For 12 crystals of three elements, the band gap and effective hole mass were calculated with r2SCAN. The calculations were run in VASP, and the results are collected in the table below. The geometries used here come from an earlier relaxation with PBE+D3(BJ).

```
crystal	structure	band gap (eV)	hole mass (mₑ)
PtSn2S6	P-3m1	0.9	1.617
GeSnS4	P2/m	1.1	1.032
Sc2Zn2S5	P-3m1	1.5	1.022
WTeS	C2/m	0.8	0.987
ZrSnS4	P3m1	1.2	0.813
MoSeS	R3m	0.8	0.728
WSeS	R3m	1.0	0.677
Sn3Se4S2	Cm	0.8	0.621
Sn4Se3S5	P3m1	0.8	0.603
HfTiI8	P2	1.2	0.588
Al4SeS3	P-6m2	1.6	0.580
GaInSe2	R3m	0.7	0.207
```

The band gap ranges from 0.7 eV for GaInSe2 to 1.6 eV for Al4SeS3. No clear trend connects the band gap with the effective hole mass here.